Here we look at 9 crystals of the WC type. Their Debye temperature, elastic constant C13 and lattice parameter c, given in the table, come from calculations with MACE-MPA-0 carried out in MACE.

| crystal | elastic Debye temperature (K) | C13 (GPa) | c (Å) |
|---|---|---|---|
| CaEu | 153 | 3 | 6.4674 |
| MoC | 628 | 258 | 2.8543 |
| TaCu | 155 | 71 | 4.5940 |
| CrC | 726 | 164 | 2.6138 |
| WN | 557 | 266 | 2.8724 |
| WC | 613 | 313 | 2.8744 |
| TaC | 376 | 175 | 2.8874 |
| CoAg | 306 | 68 | 4.5981 |
| CoCu | 383 | 74 | 4.2266 |

As a rule, though not without exceptions, a larger lattice parameter c goes together with a lower Debye temperature in this table. One exception is WC compared with WN. Its lattice parameter c of 2.8744 Å exceeds the 2.8724 Å of WN, while its Debye temperature of 613 K is higher than the 557 K of WN.